Calculation record: ionisation energy and minimum direct gap of single layers

Calculations with LAK in VASP gave the ionisation energy and minimum direct gap of 20 single layers, which the table reports.

```
crystal    ionisation energy (eV)  minimum direct gap (eV)
LiBr                         7.81                      6.3
BiBr3                        7.65                      3.6
BiI3                         6.83                      3.1
PtS2                         6.77                      2.3
SnSe2                        6.52                      1.7
GeS2                         6.16                      2.3
HfSe2                        6.09                      2.0
WS2                          5.87                      1.9
Sb2Se3                       5.71                      1.2
PbBi2Te4                     5.61                      1.5
GaP                          5.56                      2.8
SrBiSe2F                     5.47                      1.2
SrBiS2F                      5.43                      1.4
W3MoSe8                      5.36                      1.6
AlSe                         5.33                      3.1
PbSb2Te4                     5.26                      1.2
Sb2Te3                       5.13                      1.0
SbAsTe2Se                    5.05                      1.0
WTeSe                        4.88                      1.3
BSb                          4.41                      0.3
```

Of all entries, LiBr has the highest ionisation energy (7.81 eV) and BSb the lowest ionisation energy (4.41 eV). Crystals with a larger minimum direct gap tend to have a higher ionisation energy. The tendency does not hold for AlSe compared with SnSe2. Although the minimum direct gap of AlSe is larger, at 3.1 eV against 1.7 eV, its ionisation energy of 5.33 eV is lower than the 6.52 eV of SnSe2.